Calculations with PBEsol in Quantum ESPRESSO gave the formation energy and band gap of 10 crystals of space group Cm shown in the table.

```
crystal,formation energy (eV/atom),band gap (eV)
Mg2Cd3O5,-1.6499,0.6
Zn3SnO4,-1.2844,0.7
Sc4AlGa3N8,-1.2498,0.7
HfTi3Se8,-0.9920,0.0
Al2Ga3N5,-0.9507,2.5
GaSn11,-0.0226,0.0
Ga2In2AsN3,0.0230,0.0
GaIn4Sb4N,0.0240,0.0
Si8GeSn3,0.1260,0.0
Si3Ge2C,0.2591,0.0
```

A larger band gap mostly goes with a lower formation energy. One exception: band gap is 2.5 eV for Al2Ga3N5 and 0.6 eV for Mg2Cd3O5, while formation energy is -0.9507 eV/atom for Al2Ga3N5 and -1.6499 eV/atom for Mg2Cd3O5, so the formation energy of Al2Ga3N5 is higher despite its larger band gap. The highest formation energy in the table is that of Si3Ge2C (0.2591 eV/atom), the lowest that of Mg2Cd3O5 (-1.6499 eV/atom).